# Minimum direct gap, effective electron mass and mean nearest-neighbour distance of crystals that contain germanium

The minimum direct gap, effective electron mass and mean nearest-neighbour distance in this table come from rSCAN calculations in VASP 6.6.1 and cover 12 crystals that contain germanium.

```
crystal	minimum direct gap (eV)	electron mass (mₑ)	mean nearest-neighbour distance (Å)
Si2GeO6 (C222)	5.326	0.5	1.62
HfSi3Ge2N8 (C2)	2.542	0.4	1.76
TiSi2GeO8 (Immm)	2.110	1.2	1.81
Si2GeSnO8 (Immm)	3.297	0.3	1.82
Si2GeSnO8 (Pmmm)	3.212	0.3	1.83
GeO2 (P4_2/mnm)	2.292	0.3	1.89
HfGeO4 (Cmmm)	2.234	0.4	1.93
GeSn3O8 (P2)	2.080	0.2	1.96
Ge3Sn3N8 (R-3m)	0.930	0.2	1.98
TaAlGe2O6 (P4/mmm)	1.564	0.3	2.01
Si3Ge7 (R3m)	0.820	0.2	2.41
HfPtGe (half-Heusler)	1.579	1.0	2.65
```

Where the mean nearest-neighbour distance is larger, the minimum direct gap is usually smaller. One case against the trend: for Si2GeSnO8 (Immm) the mean nearest-neighbour distance is 1.82 Å and the minimum direct gap is 3.297 eV, for HfSi3Ge2N8 the mean nearest-neighbour distance is 1.76 Å and the minimum direct gap is 2.542 eV. The larger mean nearest-neighbour distance here comes with the larger minimum direct gap. Of the entries, 8 contain oxygen. Their mean minimum direct gap is 2.764 eV, while the other crystals come to 1.468 eV. Whether these crystals can all be made is outside what the calculations show, and a few of them exist only on paper.